The outward shift of the neighbours, maximum shift of a host atom and defect formation energy of point defects in crystals that contain iron

The table brings together 8 point defects in crystals that contain iron and their outward shift of the neighbours, maximum shift of a host atom and defect formation energy, every figure the result of a calculation with MACE-MPA-0, run in MACE.

```
crystal    crystal structure                                                                        defect  mean outward shift of neighbours (Å)  max. shift of a host atom (Å)  defect formation energy (eV)
Al2FeB6                 C2/m                                     B vacancy (site 1 of 3), cell of 26 atoms                                  0.05                          0.304                         1.246
BaAl9FeNi              P-6m2                   Fe-on-Al antisite (next to 8 Al and 2 Fe), cell of 24 atoms                                 -0.04                          0.117                         0.950
Al3Fe2                I4/mmm                                                  Fe vacancy, cell of 24 atoms                                 -0.06                          0.113                         0.743
AlFe3                  Fm-3m                   Al-on-Fe antisite (next to 4 Al and 4 Fe), cell of 32 atoms                                  0.06                          0.083                         0.777
Fe3CoNi8                Cmmm                                    Ni vacancy (site 1 of 3), cell of 23 atoms                                 -0.03                          0.061                         1.796
FeNi3             Cu3Au type                                                  Ni vacancy, cell of 31 atoms                                 -0.03                          0.053                         1.667
Fe3CoB2                 Fmm2  Fe-on-Co antisite, +1.6% biaxial strain in the (010) plane, cell of 24 atoms                                  0.00                          0.017                         0.034
FeCo               CsCl type                                                  Fe vacancy, cell of 31 atoms                                 -0.01                          0.013                         1.983
```

Knowing the outward shift of the neighbours of a crystal in this table tells one little about its maximum shift of a host atom. A mean outward shift of the neighbours of -0.03 Å for the 3 crystals that contain nickel compares with 0.01 Å for all the others. For outward shift of the neighbours, the Al-on-Fe antisite in AlFe3 sits at the upper end of the table with 0.06 Å and the Fe vacancy in Al3Fe2 at the lower end with -0.06 Å. All defects considered are neutral. Their energies are given for atoms swapped with the pure elements.